**Values of density of states near the Fermi level and volume per atom across crystals that contain lead**

For this entry we calculated the density of states near the Fermi level and volume per atom of 11 crystals that contain lead, using LDA as implemented in CP2K. No calculation is needed for the mean atomic mass: it follows from the chemical formula.

```
crystal             mean atomic mass (u)  DOS within 0.2 eV of the Fermi level (states/eV per atom)  volume per atom (Å³)
Si4SnPbC4 (P3m1)                    48.6                                                      0.175                 14.12
Ti4AlPbC2 (P-6m2)                   56.2                                                      0.331                 13.92
Si3Pb (R3m)                         72.9                                                      0.064                 23.28
GePb5C4 (R3m)                      115.7                                                      0.146                 19.21
Co3Pb2 (R-3m)                      118.2                                                      1.316                 15.59
TiPbTe3 (R3m)                      127.6                                                      0.487                 28.49
Zn2HgPb (F-43m)                    134.6                                                      0.378                 20.48
GePb6C (Pm)                        166.0                                                      0.417                 26.23
GePb3 (P2/m)                       173.6                                                      0.530                 26.55
La3Pb7 (Cmmm)                      186.7                                                      0.491                 28.61
LaPb3 (Cu3Au type)                 190.1                                                      0.593                 28.10
```

There is a rough trend in the table: a larger volume per atom mostly comes with a higher mean atomic mass. Take Si3Pb (volume per atom 23.28 Å³, mean atomic mass 72.9 u) and Co3Pb2 (volume per atom 15.59 Å³, mean atomic mass 118.2 u). The first has the larger volume per atom, but its mean atomic mass is lower, which goes against the trend. TiPbTe3 and GePb6C likewise do not follow the tendency. Although TiPbTe3 has the larger volume per atom of the two (28.49 Å³ versus 26.23 Å³), TiPbTe3 has a lower mean atomic mass, with 127.6 u versus 166.0 u for GePb6C. Of all the entries, La3Pb7 has the largest volume per atom, at 28.61 Å³, and Ti4AlPbC2 has the smallest, at 13.92 Å³.